Calculated elastic constant C12 and elastic constant C33 of crystals of space group I4/mmm

The following table holds calculated elastic constant C12 and elastic constant C33 for 19 crystals of space group I4/mmm. The calculations used PET-OMAD-S and were run in UPET.

```
crystal   C12 (GPa)  C33 (GPa)
Na              8.0       8.70
Na2HgO2        11.4     170.76
Ca2Bi          15.9      85.75
K3BrCl2        16.2      38.53
SrZn2Ag2       28.0      72.47
BaHg2As2       35.2      85.53
Al4Cu          59.4     120.98
Sc2AlN3        62.0     397.09
LaCd4          67.1      88.65
AlAg8          71.3     146.27
Hf2Cu          71.9     148.52
Si             72.3     172.38
VAl3           92.7     247.52
TlPd3         109.8     191.42
NiCuSn        110.9     181.38
KCu2BN2       127.5     200.65
Zr2TiN3       205.4     474.82
Ti3Nb2N5      252.4     543.99
Ti2WN3        299.8     625.44
```

With 299.8 GPa, Ti2WN3 has the highest elastic constant C12 of all, while the elastic constant C12 of Na, 8.0 GPa, is the lowest in the table. In most cases, where the elastic constant C12 is higher, the elastic constant C33 is higher too. Compare BaHg2As2 and Na2HgO2: the first has the higher elastic constant C12, 35.2 GPa against 11.4 GPa, but its elastic constant C33 is lower, 85.53 GPa against 170.76 GPa. Si and Sc2AlN3 form a second exception: Si has the higher elastic constant C12 (72.3 GPa against 62.0 GPa), yet its elastic constant C33 is lower (172.38 GPa against 397.09 GPa).